### Calculated maximum atomic spin moment and density of states near the Fermi level of single layers

You'll find 12 single layers listed below together with their maximum atomic spin moment and density of states near the Fermi level, each calculated with WC using FLEUR. The structures had already been relaxed with PBEsol before any of these calculations.

```
crystal    max. spin moment of an atom (μB)  DOS within 0.2 eV of the Fermi level (states/eV per atom)
TiCoBr2O2                               2.4                                                       0.32
TaCrTe4                                 2.5                                                       0.35
VSnSe2S2                                0.5                                                       0.37
TaCrSe4                                 2.4                                                       0.38
Cr3Se4                                  3.3                                                       0.47
TaCrS4                                  2.4                                                       0.50
Cr3Te4                                  3.4                                                       0.50
FeCuCl4                                 3.7                                                       0.53
CrTe2                                   2.6                                                       0.61
FeBr2                                   3.5                                                       0.82
CrFeO4                                  1.8                                                       1.05
CoPd5Br2                                2.3                                                       1.17
```

The maximum atomic spin moment is largest for FeCuCl4, at 3.7 μB, and smallest for VSnSe2S2, at 0.5 μB. I can't see any clear relation between density of states near the Fermi level and maximum atomic spin moment in this table.